Here are 9 films with (110) faces with their ionisation energy and electron affinity, all calculated with LAK in VASP. For the structures, I rely on relaxations done with PBEsol before the present calculations.

<table>
<tr><th>crystal</th><th>crystal structure</th><th>film</th><th>ionisation energy (eV)</th><th>electron affinity (eV)</th></tr>
<tr><td>NbP(110)</td><td>I4_1md</td><td>5.9 Å</td><td>3.82</td><td>3.775</td></tr>
<tr><td>ScInN2(110)</td><td>P4/mmm</td><td>9.1 Å</td><td>3.92</td><td>3.281</td></tr>
<tr><td>YSc4N5(110)</td><td>I4/m</td><td>20.4 Å</td><td>4.19</td><td>3.494</td></tr>
<tr><td>AlN(110)</td><td>rock salt</td><td>4.3 Å</td><td>4.42</td><td>4.384</td></tr>
<tr><td>GaSb(110)</td><td>zinc blende</td><td>6.5 Å</td><td>4.63</td><td>4.534</td></tr>
<tr><td>NaC(110)</td><td>I4_1/acd</td><td>11.9 Å</td><td>5.23</td><td>1.726</td></tr>
<tr><td>InN(110)</td><td>–</td><td>11 Å, In at the surface</td><td>5.47</td><td>4.788</td></tr>
<tr><td>BP(110)</td><td>zinc blende</td><td>6.4 Å</td><td>6.09</td><td>5.005</td></tr>
<tr><td>Rb2CuBr2Cl2(110)</td><td>Cmce</td><td>9.8 Å</td><td>6.11</td><td>5.290</td></tr>
</table>

Crystals with a higher ionisation energy mostly have a larger electron affinity as well, though not without exception. Compare NaC(110) with NbP(110). The ionisation energy is 5.23 eV for NaC(110) and 3.82 eV for NbP(110). The electron affinity is 1.726 eV and 3.775 eV. So NaC(110) has the higher ionisation energy and yet the smaller electron affinity. The electron affinity is largest for Rb2CuBr2Cl2(110), at 5.290 eV, and smallest for NaC(110), at 1.726 eV.